Table of electron affinity and ionisation energy for films that contain tin

Listed are 14 films that contain tin with their electron affinity and ionisation energy, as calculated with PBE in VASP 6.6.1.

<table>
<tr><th>crystal</th><th>crystal structure</th><th>film</th><th>electron affinity (eV)</th><th>ionisation energy (eV)</th></tr>
<tr><td>CdSn2O3(100)</td><td>C2/m</td><td>13.7 Å</td><td>2.95</td><td>4.195</td></tr>
<tr><td>Sn5Se3S2(11-20)</td><td>R-3m</td><td>6.3 Å</td><td>4.07</td><td>4.488</td></tr>
<tr><td>Ge3Sn2(100)</td><td>C2/m</td><td>12.5 Å, H-capped</td><td>4.30</td><td>4.507</td></tr>
<tr><td>SiSn(11-20)</td><td>R-3m</td><td>8.5 Å, H-capped</td><td>3.74</td><td>4.539</td></tr>
<tr><td>GeSn(0001)</td><td>R-3m</td><td>7.2 Å, H-capped</td><td>4.61</td><td>4.654</td></tr>
<tr><td>Ge2SnTe3(010)</td><td>Cm</td><td>8.6 Å</td><td>4.06</td><td>4.704</td></tr>
<tr><td>Si2Sn(11-20)</td><td>P-3m1</td><td>8.3 Å, H-capped</td><td>3.49</td><td>4.735</td></tr>
<tr><td>Si2GeSnC2(010)</td><td>Cm</td><td>3.5 Å</td><td>3.68</td><td>4.972</td></tr>
<tr><td>TiSnPb2O6(010)</td><td>Amm2</td><td>12.0 Å</td><td>3.25</td><td>5.305</td></tr>
<tr><td>La2SnS5(100)</td><td>Pbam</td><td>11.9 Å</td><td>5.48</td><td>5.585</td></tr>
<tr><td>HfSnS4(110)</td><td>I4_1/a</td><td>4.4 Å</td><td>4.68</td><td>5.949</td></tr>
<tr><td>MgSnO3(11-20)</td><td>R-3</td><td>10.7 Å</td><td>5.47</td><td>6.737</td></tr>
<tr><td>TiSnO4(010)</td><td>–</td><td>10 Å, O at the surface</td><td>5.61</td><td>7.092</td></tr>
<tr><td>SnSiO4(100)</td><td>P2_1</td><td>13.9 Å</td><td>5.59</td><td>8.082</td></tr>
</table>

Of the crystals listed, TiSnO4(010) has the largest electron affinity (5.61 eV) and CdSn2O3(100) the smallest electron affinity (2.95 eV). A higher ionisation energy tends to go with a larger electron affinity. Although the ionisation energy of TiSnPb2O6(010) is higher than that of Ge3Sn2(100) (5.305 eV against 4.507 eV), its electron affinity is smaller (3.25 eV against 4.30 eV).